## Mean nearest-neighbour distance and density across crystals of two elements

Ran 9 crystals of two elements in SIESTA with PBEsol. The table lists the resulting mean nearest-neighbour distance and density. Mean atomic mass here is a formula value, not an output of the runs.

\begin{tabular}{lrrrr}
\hline
crystal & structure & mean nearest-neighbour distance (Å) & mean atomic mass (u) & density (g/cm³) \\
\hline
Cd2Au3 & C2/m & 2.873 & 163.1 & 15.292 \\
PtRh & P4/mmm & 2.722 & 149.0 & 17.323 \\
ZrHf & WC type & 3.129 & 134.9 & 10.135 \\
Hf3As4 & I-43d & 2.743 & 119.3 & 10.585 \\
RbI & rock salt & 3.650 & 106.2 & 3.626 \\
LuN & rock salt & 2.352 & 94.5 & 12.054 \\
RuGe & CsCl type & 2.611 & 86.8 & 10.531 \\
AlAs & NiAs type & 2.636 & 51.0 & 4.619 \\
SiC & rock salt & 2.025 & 20.0 & 4.007 \\
\hline
\end{tabular}

PtRh has the highest density in the table, 17.323 g/cm³. RbI has the lowest, 3.626 g/cm³. Sorting by density roughly sorts by mean atomic mass too. A higher density mostly goes with a higher mean atomic mass. Not all pairs follow. For LuN, density is 12.054 g/cm³ and mean atomic mass is 94.5 u. For ZrHf, density is 10.135 g/cm³ and mean atomic mass is 134.9 u. So the higher density comes with the lower mean atomic mass here. The atoms of ZrHf are heavier than those of LuN, yet ZrHf is less dense. They take up more room: 22.096 Å³ per atom against 13.017 Å³. Density is mean atomic mass over volume per atom, so this explains it.